### Calculated minimum direct gaps of crystals that contain oxygen

Using Quantum ESPRESSO 7.5, we computed the minimum direct gaps of 15 crystals that contain oxygen at the rSCAN level. The results are listed in the table. The structures entering the calculations were taken from an earlier relaxation with PBE. The column for the mean atomic mass contains values derived from the chemical formulae, not from the calculations.

| crystal | structure | mean atomic mass (u) | minimum direct gap (eV) |
|---|---|---|---|
| SiO2 | Pna2_1 | 20 | 6.2 |
| SiO2 | rutile | 20 | 5.7 |
| La2YAlO6 | R-3 | 49 | 5.3 |
| ZrO2 | P4_2/nmc | 41 | 4.7 |
| ZrHfO4 | Pc | 56 | 4.6 |
| La2SO2 | P-3m1 | 68 | 3.8 |
| MgZnO2 | P4/mmm | 30 | 3.3 |
| Ta2O5 | Cm | 63 | 3.2 |
| Ba3ZrTi2O9 | Amm2 | 50 | 3.1 |
| TiO2 | P4_2/nmc | 27 | 3.1 |
| SrTiO3 | Amm2 | 37 | 3.1 |
| BaTiO3 | P4mm | 47 | 2.9 |
| Ba2SrZrTi2O9 | Cmmm | 46 | 2.7 |
| Na2CaOF2 | P4/mmm | 23 | 2.5 |
| BaTiO3 | cubic perovskite | 47 | 2.4 |

Within this set, the minimum direct gap and the mean atomic mass show no clear relation to each other. A mean minimum direct gap of 2.9 eV is found for the 6 crystals that contain titanium, and one of 4.4 eV for all others. Of all entries, the minimum direct gap is largest for SiO2 (Pna2_1), at 6.2 eV, and smallest for BaTiO3 (cubic perovskite), at 2.4 eV.